For 11 molybdenum-doped crystals, substitution energy and maximum gap near the Fermi level were calculated with VASP at the r2SCAN level, and the results are collected below.

| crystal | crystal structure | defect | substitution energy (eV) | max. gap near the Fermi level (eV) |
|---|---|---|---|---|
| LaAlO3 | R-3c | Mo-doped, cell of 40 atoms | 5.0 | 2.42 |
| Li2TaSbO6 | R3 | Mo-doped, cell of 40 atoms | 4.3 | 2.57 |
| Y3TaO7 | Cmcm | Mo-doped, cell of 44 atoms | 3.9 | 1.72 |
| YTaO4 | P2/c | Mo-doped, cell of 24 atoms | 3.8 | 2.30 |
| ZnS | wurtzite | Mo-doped, cell of 36 atoms | 3.7 | 1.99 |
| ZnO | wurtzite | Mo-doped, cell of 36 atoms | 3.3 | 1.28 |
| KNbO3 | Amm2 | Mo-doped, cell of 30 atoms | 3.2 | 1.70 |
| InSb | zinc blende | Mo-doped, cell of 32 atoms | 3.0 | 0.31 |
| Si | diamond | Mo-doped, cell of 54 atoms | 2.9 | 0.73 |
| Cu2ZnSnSe4 | I-4 | Mo-doped, cell of 32 atoms | 2.4 | 0.30 |
| Cu2O | Pn-3m | Mo-doped, cell of 48 atoms | 1.8 | 0.26 |

As a rule, a higher substitution energy goes along with a larger maximum gap near the Fermi level in this table. For Mo-doped LaAlO3 and Mo-doped Li2TaSbO6, things go the other way: Mo-doped LaAlO3 leads in substitution energy with 5.0 eV against 4.3 eV, but its maximum gap near the Fermi level is smaller, at 2.42 eV compared with 2.57 eV. For maximum gap near the Fermi level, the range runs from 0.26 eV for Mo-doped Cu2O up to 2.57 eV for Mo-doped Li2TaSbO6.